Collected below are the band gap, effective hole mass and formation energy of 11 crystals of space group C2, obtained from PBE calculations carried out with VASP 6.6.1. The mean atomic mass is not a calculated result. It follows directly from the chemical formula.

```
crystal        band gap (eV)  hole mass (mₑ)  mean atomic mass (u)  formation energy (eV/atom)
Na2AlInSi4O12           4.21           2.721                  24.6                      -2.562
TiMoBi2O8               1.82           1.188                  57.5                      -1.972
RbKBi2O4                2.03           1.533                  75.8                      -1.371
MgSc3HfIn3O12           2.49           3.485                  43.7                      -2.549
Ge3Sn3N8                0.37           1.566                  49.0                       0.209
Al5In3As2P6             1.60           0.248                  50.9                      -0.442
Na6TeSCl2               2.08           1.317                  36.9                      -1.228
Pb4Te2SeS               0.60           0.160                 149.4                      -0.453
Cd4P6ICl                1.09           0.516                  66.5                      -0.324
LaB3O6                  4.80           3.443                  26.7                      -2.754
Ga3In2P5                1.03           0.165                  59.4                      -0.335
```

Of the crystals listed, Ge3Sn3N8 has the highest formation energy, at 0.209 eV/atom, and LaB3O6 the lowest, at -2.754 eV/atom. Where the formation energy is higher, the band gap is usually smaller. The tendency is not without exceptions. Thus Na6TeSCl2 has a higher formation energy than TiMoBi2O8 (-1.228 eV/atom against -1.972 eV/atom), yet its band gap is larger: 2.08 eV compared with 1.82 eV. Splitting the table, one finds a mean formation energy of -2.242 eV/atom among the 5 crystals that contain oxygen and of -0.429 eV/atom among the others.

Some of the crystals considered here exist only on paper. The calculations say nothing about whether each can be made.